# Crystals of two elements and their mean nearest-neighbour distance, bulk modulus and Debye temperature

This table covers 9 crystals of two elements. For each, it gives the mean nearest-neighbour distance, bulk modulus and Debye temperature. We calculated them with vdW-DF-cx in VASP.

| crystal | mean nearest-neighbour distance (Å) | bulk modulus (GPa) | elastic Debye temperature (K) |
|---|---|---|---|
| NaIn3 (Cu3Au type) | 3.29 | 32.75 | 170.3 |
| LaIn3 (Cu3Au type) | 3.34 | 57.68 | 230.0 |
| GaAs (zinc blende) | 2.46 | 67.52 | 328.2 |
| LaAl2 (cubic Laves) | 3.02 | 70.99 | 368.4 |
| MoSb (CsCl type) | 2.85 | 175.90 | 387.8 |
| GaN (zinc blende) | 1.95 | 186.06 | 610.5 |
| SnC7 (P-43m) | 1.71 | 270.81 | 996.1 |
| NbC (rock salt) | 2.24 | 315.43 | 757.8 |
| VC (rock salt) | 2.07 | 323.37 | 981.0 |

The lowest Debye temperature belongs to NaIn3 (170.3 K). The highest belongs to SnC7 (996.1 K). The bulk modulus tends to follow the Debye temperature. When the Debye temperature is higher, the bulk modulus is mostly higher. SnC7 and NbC break the pattern. The Debye temperature is 996.1 K for SnC7 and 757.8 K for NbC. The bulk modulus is 270.81 GPa for SnC7 and 315.43 GPa for NbC, so that of SnC7 is lower. The 3 crystals that contain carbon have a mean Debye temperature of 911.6 K. The others have a mean of 349.2 K.